## Table of formation energy, lattice parameter a, density of states near the Fermi level and Fermi velocity: crystals of space group Pmmm that contain silicon

The table below lists the formation energy, lattice parameter a, density of states near the Fermi level and Fermi velocity of 9 crystals of space group Pmmm that contain silicon, which I calculated with SCAN in VASP 6.6.1.

| crystal | formation energy (eV/atom) | a (Å) | DOS within 0.2 eV of the Fermi level (states/eV per atom) | mean Fermi velocity (×10⁵ m/s) |
|---|---|---|---|---|
| VWSi2 | −0.06 | 3.1655 | 0.627 | 5.3 |
| TiTaSi2 | −0.37 | 3.5410 | 0.477 | 5.8 |
| HfVSi2 | −0.31 | 3.5542 | 0.605 | 4.6 |
| TaVSi2 | −0.23 | 3.3847 | 0.551 | 5.6 |
| VMoSi2 | −0.18 | 3.1754 | 0.644 | 5.1 |
| HfTiSi2 | −0.47 | 3.7313 | 0.466 | 5.0 |
| TiMoSi2 | −0.33 | 3.2313 | 0.437 | 5.6 |
| TiVSi2 | −0.41 | 3.4215 | 0.604 | 4.3 |
| TiNbSi2 | −0.45 | 3.5513 | 0.514 | 5.3 |

I get the largest lattice parameter a for HfTiSi2, at 3.7313 Å, and the smallest lattice parameter a for VWSi2, at 3.1655 Å. On the whole, the lattice parameter a is smaller where the formation energy is higher. One pair that does not fit is HfVSi2 (formation energy −0.31 eV/atom, lattice parameter a 3.5542 Å) and TiVSi2 (formation energy −0.41 eV/atom, lattice parameter a 3.4215 Å). The formation energy of HfVSi2 is higher, and still its lattice parameter a is larger. Replacing one element by the next in its group gives TiVSi2 3.4215 Å, TiNbSi2 3.5513 Å, TiTaSi2 3.5410 Å, so the lattice parameter a does not move steadily either way.